### Results for point defects in crystals that contain zinc: change in volume per atom, distance to the site's neighbours, substitution energy and maximum gap near the Fermi level

The change in volume per atom, distance to the site's neighbours, substitution energy and maximum gap near the Fermi level of 7 point defects in crystals that contain zinc were computed with WC. SIESTA 5.4.2 was used for all runs, and the table shows the results.

| crystal | crystal structure | defect | change in volume (%) | mean distance to neighbours (Å) | substitution energy (eV) | max. gap near the Fermi level (eV) |
|---|---|---|---|---|---|---|
| MgZnO2 | R-3m | N-doped, +2.4% biaxial strain in the (0001) plane, cell of 28 atoms | −0.2 | 2.1420 | 4.887 | 1.77 |
| Li2ZnSnS4 | I-4 | Ga-doped, cell of 32 atoms | −1.7 | 2.3030 | 0.640 | 2.06 |
| Zn4SeS3 | P3m1 | Cl-doped, cell of 32 atoms | 2.1 | 2.5143 | 1.933 | 1.65 |
| ZnCd2HgSe3S | Pm | As-doped, cell of 32 atoms | −0.6 | 2.5189 | 1.533 | 0.33 |
| Zn4Cd2SeS5 | P3m1 | Ag-doped, cell of 36 atoms | −0.9 | 2.5451 | 1.297 | 0.72 |
| Mg3ZnS4 | Pm-3m | Ag-doped, cell of 32 atoms | 0.8 | 2.6867 | 1.359 | 0.23 |
| Zn2CdS3 | P3m1 | Sb-doped, cell of 24 atoms | 1.4 | 2.7040 | 2.755 | 1.26 |

In general, a larger change in volume per atom goes with a higher substitution energy. Cl-doped Zn4SeS3 and N-doped MgZnO2 break the tendency. With 2.1 %, Cl-doped Zn4SeS3 has a larger change in volume per atom than N-doped MgZnO2, which has −0.2 %. Yet the substitution energy of Cl-doped Zn4SeS3, 1.933 eV, is lower than that of N-doped MgZnO2, 4.887 eV. The highest substitution energy belongs to N-doped MgZnO2, at 4.887 eV. The lowest belongs to Ga-doped Li2ZnSnS4, at 0.640 eV.

The defects carry no charge. Their energies refer to the pure elements as the source and sink of atoms.